Using PBEsol in the unnamed code, I worked out the bulk modulus, minimum optical phonon frequency, product of resistivity and mean free path and density of states near the Fermi level for 16 crystals that contain platinum, and these calculated values make up the table below.

```
crystal       structure  bulk modulus (GPa)  min. optical phonon at Γ (cm⁻¹)  resistivity × mean free path (×10⁻¹⁶ Ω m²)  DOS within 0.2 eV of the Fermi level (states/eV per atom)
Al2CuPt          P4/mmm               167.9                             95.4                                        9.71                                                       0.25
PtSnSb           Pmn2_1               104.1                             73.0                                       18.30                                                       0.32
Al3NiCuPt          Amm2               156.9                            106.5                                        9.53                                                       0.33
ZrPtRuSi2         I-4m2               208.7                            110.0                                       12.91                                                       0.37
Al2NiPt         Heusler               187.4                            120.8                                        7.89                                                       0.39
PdPtSn2           P-3m1               133.0                             94.3                                        9.86                                                       0.40
TaPt2            I4/mmm               276.6                            111.8                                       13.93                                                       0.41
AlCuPt             P3m1               170.8                             86.6                                        8.17                                                       0.45
PdPtSi     half-Heusler               207.3                            181.1                                        9.51                                                       0.46
TiAlPt2            P4mm               179.6                             85.4                                       17.20                                                       0.52
NbPtRh2          P4/mmm               285.3                            123.3                                        9.97                                                       0.66
Al2PtMo          P4/mmm               194.3                            110.8                                       11.39                                                       0.66
NbPtRu2          P4/mmm               299.5                            133.1                                        7.87                                                       0.79
NbCu2Pt          P4/mmm               194.1                             82.1                                        6.70                                                       1.23
TaPt3        Cu3Au type               289.9                            104.1                                        8.18                                                       1.26
Cu2PtRh          I4/mmm               223.5                            111.9                                        5.78                                                       1.52
```

Crystals whose minimum optical phonon frequency is higher mostly turn out to have a higher bulk modulus as well. Al2NiPt and TaPt3 are a case where the tendency fails, since Al2NiPt has the higher minimum optical phonon frequency (120.8 cm⁻¹ compared with 104.1 cm⁻¹) but a bulk modulus that is lower (187.4 GPa compared with 289.9 GPa). TaPt2 and Al2PtMo have almost the same minimum optical phonon frequency (111.8 cm⁻¹ and 110.8 cm⁻¹), but their bulk modulus differs clearly, at 276.6 GPa and 194.3 GPa. PdPtSi comes out with the highest minimum optical phonon frequency in the table, 181.1 cm⁻¹, whilst PtSnSb has the lowest minimum optical phonon frequency, 73.0 cm⁻¹.